## Calculated band gap and electron affinity for films that contain oxygen

I ran 12 films that contain oxygen through the unnamed plane-wave code at the HISS+SOC level. The table gives their band gap and electron affinity. The structures were relaxed with HSE06 before these calculations.

```
crystal,crystal structure,film,band gap (eV),electron affinity (eV)
Ba4P2O(110),Cmce,13.0 Å,1.51,1.204
Ca2PtO4(100),Pbam,5.7 Å,1.96,3.501
CdSnO3(11-20),R3c,11.1 Å,3.12,4.971
InBiO3(11-20),R3c,11.7 Å,3.98,3.275
BiVO4(100),I4_1/amd,11.0 Å,4.02,4.647
Ba3Lu2O6(101),I4/mmm,8.4 Å,4.40,1.048
Bi2SeO6(110),Ccce,5.3 Å,4.59,3.099
CaSnO3(10-11),R-3,4.5 Å,4.68,1.411
NbGaO4(001),P2/c,12.4 Å,5.08,3.513
TaGaO4(010),P2/c,16.7 Å,5.84,3.615
ScZrTaO6(100),P4_2nm,4.8 Å,6.32,3.197
HfO2(010),Pnma,4.9 Å,7.04,2.223
```

The electron affinity ranges from 1.048 eV for Ba3Lu2O6(101) to 4.971 eV for CdSnO3(11-20). Sorting by electron affinity doesn't put the band gaps in any clear order. A similar electron affinity doesn't mean a similar band gap. Ca2PtO4(100) has 3.501 eV and NbGaO4(001) has 3.513 eV, yet their band gaps are 1.96 eV and 5.08 eV.